## Mean nearest-neighbour distance and formation energy for a set of crystals of space group R-3m

Calculations with PBE in VASP 6.6.1 were carried out for 9 crystals of space group R-3m, and the resulting mean nearest-neighbour distance and formation energy are tabulated below. The mean atomic mass is not a result of the calculations but follows directly from the chemical formula.

```
crystal     mean nearest-neighbour distance (Å)  mean atomic mass (u)  formation energy (eV/atom)
Cu2AgPt                                  2.6953                107.51                     -0.0252
ZrZn2AuPd4                               2.7186                105.58                     -0.4986
Lu3Sc2N5                                 2.3217                 68.49                     -1.8796
SrZnS2                                   2.7280                 54.28                     -1.2138
Li2Pt3SN8                                1.9138                 53.09                      0.6656
MoB2                                     1.9381                 39.19                     -0.4464
Co2Cu3O5                                 2.0930                 38.85                     -0.4917
CoNi3Si8                                 2.3216                 38.31                     -0.3997
ZrVH4                                    1.8923                 24.37                     -0.3212
```

- Of the crystals listed, SrZnS2 has the largest mean nearest-neighbour distance (2.7280 Å), while ZrVH4 has the smallest mean nearest-neighbour distance (1.8923 Å).
- A tendency can be seen in the table: where the mean atomic mass is higher, the mean nearest-neighbour distance is usually larger too.
- An exception to this is found in Li2Pt3SN8 and CoNi3Si8. The mean atomic mass of Li2Pt3SN8 is higher (53.09 u against 38.31 u), yet its mean nearest-neighbour distance is smaller, at 1.9138 Å compared with 2.3216 Å.